I calculated the density of states near the Fermi level and Fermi velocity of 11 crystals of space group Pmm2 with r2SCAN, using GPAW 26.7.0, and collect the results in the table below. Unlike the other columns, the mean atomic mass is not a result of the calculations but is fixed by the formula.

| crystal | DOS within 0.2 eV of the Fermi level (states/eV per atom) | mean Fermi velocity (×10⁵ m/s) | mean atomic mass (u) |
|---|---|---|---|
| NiIrSiGe | 0.28 | 5.7 | 88 |
| CuIrWMo | 0.64 | 4.3 | 134 |
| NiRuWMo | 0.93 | 3.5 | 110 |
| TiVN2 | 0.75 | 2.2 | 32 |
| TiWC2 | 0.71 | 2.8 | 64 |
| NbPtIrW | 0.66 | 4.6 | 166 |
| PtIrSi2 | 0.33 | 5.6 | 111 |
| NiIrSi2 | 0.28 | 5.6 | 77 |
| HfWC2 | 0.68 | 3.1 | 97 |
| CoPtW2 | 0.53 | 4.8 | 155 |
| PdIrSi2 | 0.29 | 5.6 | 89 |

In this set, the Fermi velocity is highest for NiIrSiGe and lowest for TiVN2, at 5.7 ×10⁵ m/s and 2.2 ×10⁵ m/s respectively. Crystals with a higher density of states near the Fermi level tend to have a lower Fermi velocity, although the trend is not strict. This does not hold for NiRuWMo and TiWC2. Although NiRuWMo has the higher density of states near the Fermi level (0.93 states/eV per atom against 0.71 states/eV per atom), its Fermi velocity (3.5 ×10⁵ m/s) is higher than that of TiWC2 (2.8 ×10⁵ m/s). Of the crystals in the table, 4 contain silicon. Their Fermi velocity averages 5.6 ×10⁵ m/s, against 3.6 ×10⁵ m/s for all others.